Exercise: comparing formation energy, volume per atom and density of states near the Fermi level across crystals of space group Pmmm that contain silicon

Let us work through a set of 9 crystals of space group Pmmm that contain silicon. Their formation energy, volume per atom and density of states near the Fermi level were calculated with VASP 6.6.1 at the PBEsol level and are listed below. The mean atomic mass listed here follows from the formula and does not depend on the calculations.

| crystal | formation energy (eV/atom) | mean atomic mass (u) | volume per atom (Å³) | DOS within 0.2 eV of the Fermi level (states/eV per atom) |
|---|---|---|---|---|
| Ta4Si3Ge | -0.2507 | 110.09 | 15.668 | 0.420 |
| ZrTa3Si4 | -0.3653 | 93.30 | 15.980 | 0.389 |
| Ta3VSi4 | -0.3081 | 88.27 | 14.804 | 0.478 |
| Hf2TaVSi4 | -0.3908 | 87.65 | 15.475 | 0.515 |
| CsLaSi4 | -0.2622 | 64.03 | 27.070 | 0.314 |
| Ti2TaRuSi4 | -0.4712 | 61.26 | 14.196 | 0.679 |
| RbLaSi4 | -0.2434 | 56.12 | 25.940 | 0.321 |
| K6SiTe | -0.1837 | 48.78 | 54.102 | 0.504 |
| VCoSi2 | -0.4387 | 41.51 | 11.459 | 0.833 |

- Now compare density of states near the Fermi level with volume per atom. On the whole, the crystals with a higher density of states near the Fermi level are the ones whose volume per atom is smaller.
- Compare K6SiTe and ZrTa3Si4. K6SiTe has the higher density of states near the Fermi level, 0.504 states/eV per atom against 0.389 states/eV per atom. But its volume per atom, 54.102 Å³, is larger than the 15.980 Å³ of ZrTa3Si4.
- Reading down the density of states near the Fermi level column, VCoSi2 has the highest value at 0.833 states/eV per atom, and CsLaSi4 has the lowest at 0.314 states/eV per atom.